**Computed maximum gap near the Fermi level and defect formation energy for point defects in crystals that contain indium**

This table gathers 16 point defects in crystals that contain indium and gives the maximum gap near the Fermi level and defect formation energy of each, as r2SCAN+D3(BJ)-ATM predicts them in the unnamed plane-wave code.

```
crystal     crystal structure                                                                        defect  max. gap near the Fermi level (eV)  defect formation energy (eV)
ScInSiGeO7                 P1                                     O vacancy (site 6 of 7), cell of 32 atoms                               2.722                          5.92
ScGaIn2O6                  R3                                                  Sc vacancy, cell of 39 atoms                               1.995                         14.35
AlIn3P4                 P-43m                                           Al-on-In antisite, cell of 32 atoms                               1.786                         -0.66
In2O3                    R-3c                                              H interstitial, cell of 41 atoms                               1.738                          1.01
ScAlIn2O6               P-6m2                                                  Sc vacancy, cell of 39 atoms                               1.672                         13.98
Ga4In2SeS5                  –                             Ga vacancy (site 3 of 4), sheet, cell of 35 atoms                               1.527                          3.04
Sc5InN6                  P2/m                             In-on-Sc antisite (site 2 of 3), cell of 24 atoms                               1.380                          4.72
In5AgSe4S4              P-42m                                    In vacancy (next to 4 S), cell of 27 atoms                               1.188                          4.30
Ga3InCu4O8               P2/m                             In-on-Ga antisite (site 2 of 3), cell of 32 atoms                               1.059                          1.30
In4SeS5                    C2                                            S-on-Se antisite, cell of 40 atoms                               0.835                         -0.32
In2CuAgS4               P-4m2                                                  Ag vacancy, cell of 31 atoms                               0.773                          0.68
Al2InP3                  P3m1  P-on-In antisite, −2.4% biaxial strain in the (0001) plane, cell of 24 atoms                               0.743                          1.83
InAgGeSe4                 I-4                                                  In vacancy, cell of 34 atoms                               0.667                          3.80
AlGaInAs3                  Cm                          As vacancy (next to 2 Al and 2 In), cell of 35 atoms                               0.476                          3.30
GaInSeS                  P3m1                                   Se vacancy (next to 3 Ga), cell of 31 atoms                               0.312                          3.35
AlIn5As6                   Cm                                             Al interstitial, cell of 37 atoms                               0.220                          3.28
```

The highest defect formation energy belongs to the Sc vacancy in ScGaIn2O6 (14.35 eV) and the lowest to the Al-on-In antisite in AlIn3P4 (-0.66 eV). Knowing the defect formation energy of a crystal here tells us little about its maximum gap near the Fermi level. The 4 crystals that contain scandium have a mean defect formation energy of 9.74 eV, while the others average 2.08 eV.

All defects here carry no charge, and their energies assume that atoms are exchanged with the pure elements.